# Calculated elastic constant C12, elastic constant C44, formation energy and elastic constant C11 of crystals that contain zirconium

The table below gives the elastic constant C12, elastic constant C44, formation energy and elastic constant C11 of 10 crystals that contain zirconium. All values were calculated with SevenNet-0+D3(BJ) in SevenNet 0.13.0.

| crystal | structure | C12 (GPa) | C44 (GPa) | formation energy (eV/atom) | C11 (GPa) |
|---|---|---|---|---|---|
| BaZrI2O2 | P4mm | 32.95 | 10 | -2.5027 | 115 |
| SrZrI2O2 | P4mm | 33.27 | 13 | -2.5825 | 122 |
| ZrPdGe | half-Heusler | 132.54 | 22 | -0.7524 | 158 |
| BaSrZr2O6 | Fm-3m | 83.91 | 77 | -3.3259 | 314 |
| ZrHfSiGeO8 | I-4 | 178.31 | 79 | -2.9327 | 390 |
| Ba3ZrSn2O9 | P-3m1 | 89.48 | 89 | -2.7148 | 261 |
| Sc4Zr3O12 | R-3 | 155.74 | 100 | -3.4972 | 313 |
| Ba3ZrHf2O9 | P-3m1 | 98.04 | 105 | -3.4624 | 292 |
| Sc4Zr2TiO12 | R-3 | 164.78 | 105 | -3.4351 | 336 |
| Zr3Hf2O10 | R-3m | 157.77 | 133 | -3.4698 | 360 |

The formation energy ranges from -3.4972 eV/atom for Sc4Zr3O12 to -0.7524 eV/atom for ZrPdGe. In most cases, the crystals with a higher formation energy are those with a lower elastic constant C44. Compare Ba3ZrSn2O9 with BaSrZr2O6. The formation energy of Ba3ZrSn2O9 is higher (-2.7148 eV/atom against -3.3259 eV/atom), while its elastic constant C44 is higher (89 GPa against 77 GPa), contrary to the tendency.